### Band gap, maximum atomic spin moment, in-plane Young's modulus and work function of single layers

Below are band gap, maximum atomic spin moment, in-plane Young's modulus and work function of 6 single layers. All values were calculated with PBE in the unnamed plane-wave code.

```
crystal    band gap (eV)  max. spin moment of an atom (μB)  in-plane Young's modulus (N/m)  work function (eV)
FeSbSe4             0.00                               1.7                           32.86                 5.0
MnPTe3              0.00                               3.9                           36.75                 4.5
CrSe2               0.00                               2.4                           48.86                 5.5
V3CrCl4O4           0.00                               2.5                           57.76                 5.4
CrS2                0.00                               2.1                           58.38                 5.9
VS2                 0.00                               0.8                           92.38                 5.9
```

A higher in-plane Young's modulus is mostly found in crystals whose work function is larger. The trend fails for FeSbSe4 against MnPTe3. Work function: 5.0 eV and 4.5 eV. In-plane Young's modulus: 32.86 N/m and 36.75 N/m. So FeSbSe4 has the larger work function, yet its in-plane Young's modulus is lower. VS2 has the highest in-plane Young's modulus in the table, 92.38 N/m, and FeSbSe4 the lowest, 32.86 N/m.